Calculated maximum atomic spin moment and density of states near the Fermi level for crystals of space group P6_3/mmc

For this comparison I took 13 crystals of space group P6_3/mmc and calculated their maximum atomic spin moment and density of states near the Fermi level with PBEsol, using SIESTA. Unlike the other values, the mean atomic mass comes straight from the chemical formula.

```json
[
  {"crystal": "Co3Mo", "max. spin moment of an atom (μB)": 0.26, "DOS within 0.2 eV of the Fermi level (states/eV per atom)": 0.88, "mean atomic mass (u)": 68},
  {"crystal": "InCoNi", "max. spin moment of an atom (μB)": 0.63, "DOS within 0.2 eV of the Fermi level (states/eV per atom)": 1.22, "mean atomic mass (u)": 77},
  {"crystal": "Ni2Pd", "max. spin moment of an atom (μB)": 0.75, "DOS within 0.2 eV of the Fermi level (states/eV per atom)": 1.99, "mean atomic mass (u)": 75},
  {"crystal": "InCoAu", "max. spin moment of an atom (μB)": 0.81, "DOS within 0.2 eV of the Fermi level (states/eV per atom)": 0.98, "mean atomic mass (u)": 124},
  {"crystal": "YCrGe3", "max. spin moment of an atom (μB)": 1.62, "DOS within 0.2 eV of the Fermi level (states/eV per atom)": 0.36, "mean atomic mass (u)": 72},
  {"crystal": "CrCoGe", "max. spin moment of an atom (μB)": 1.62, "DOS within 0.2 eV of the Fermi level (states/eV per atom)": 1.01, "mean atomic mass (u)": 61},
  {"crystal": "Mn3Sn", "max. spin moment of an atom (μB)": 1.66, "DOS within 0.2 eV of the Fermi level (states/eV per atom)": 1.02, "mean atomic mass (u)": 71},
  {"crystal": "TiHI", "max. spin moment of an atom (μB)": 1.68, "DOS within 0.2 eV of the Fermi level (states/eV per atom)": 0.88, "mean atomic mass (u)": 59},
  {"crystal": "CrNiGe", "max. spin moment of an atom (μB)": 1.81, "DOS within 0.2 eV of the Fermi level (states/eV per atom)": 0.77, "mean atomic mass (u)": 61},
  {"crystal": "MnRuGe", "max. spin moment of an atom (μB)": 2.61, "DOS within 0.2 eV of the Fermi level (states/eV per atom)": 0.57, "mean atomic mass (u)": 76},
  {"crystal": "BaMnS3", "max. spin moment of an atom (μB)": 2.75, "DOS within 0.2 eV of the Fermi level (states/eV per atom)": 0.32, "mean atomic mass (u)": 58},
  {"crystal": "MnNiSn", "max. spin moment of an atom (μB)": 3.15, "DOS within 0.2 eV of the Fermi level (states/eV per atom)": 0.68, "mean atomic mass (u)": 77},
  {"crystal": "MnGaPt", "max. spin moment of an atom (μB)": 3.47, "DOS within 0.2 eV of the Fermi level (states/eV per atom)": 0.60, "mean atomic mass (u)": 107}
]
```

The maximum atomic spin moments range from 0.26 μB for Co3Mo up to 3.47 μB for MnGaPt. Crystals with a larger maximum atomic spin moment mostly turn out to have a lower density of states near the Fermi level.

The rule does not hold for Mn3Sn compared with Co3Mo. Its maximum atomic spin moment is larger (1.66 μB versus 0.26 μB), but its density of states near the Fermi level is higher (1.02 states/eV per atom versus 0.88 states/eV per atom). I found another exception in CrNiGe and YCrGe3. Although CrNiGe has the larger maximum atomic spin moment of the two, 1.81 μB versus 1.62 μB, its density of states near the Fermi level is higher: 0.77 states/eV per atom against 0.36 states/eV per atom for YCrGe3. The 5 crystals that contain manganese have a mean maximum atomic spin moment of 2.73 μB, the others one of 1.15 μB.